The table lists the calculated band gap and electron affinity of 9 films that contain selenium, obtained at the HSE06 level with the unnamed plane-wave code. The atomic positions and cells came from an earlier relaxation with PBE.

| crystal | crystal structure | film | band gap (eV) | electron affinity (eV) |
|---|---|---|---|---|
| Zn2TeSe(11-20) | – | 8 Å, Te at the surface | 3.103 | 3.066 |
| MgZn3Se2S2(11-20) | P3m1 | 10.0 Å | 3.206 | 3.300 |
| ZnSe(11-20) | – | 8 Å, Se at the surface | 3.099 | 3.418 |
| Zn2SeS(11-20) | – | 8 Å, S at the surface | 3.222 | 3.456 |
| MgSe(110) | rock salt | 9.7 Å | 1.607 | 3.733 |
| Cd5Te4Se(11-20) | R3m | 9.2 Å | 2.092 | 3.810 |
| Pb6Te2SeS3(100) | C2/m | 19.8 Å | 0.972 | 3.901 |
| CoAuSe2C2(010) | Pc | 5.6 Å | 0.945 | 4.055 |
| Cd2Hg2SeS3(11-20) | P3m1 | 10.7 Å | 2.076 | 4.101 |

The electron affinity ranged from 3.066 eV for Zn2TeSe(11-20) to 4.101 eV for Cd2Hg2SeS3(11-20). Where the band gap was larger, the electron affinity was usually smaller.

A counterexample came from Zn2SeS(11-20) and Zn2TeSe(11-20): with 3.222 eV the band gap of Zn2SeS(11-20) was larger than the 3.103 eV of Zn2TeSe(11-20), but its electron affinity of 3.456 eV was larger than 3.066 eV. Averaged over the 4 crystals that contain zinc, the electron affinity came to 3.310 eV. For the others it was 3.920 eV.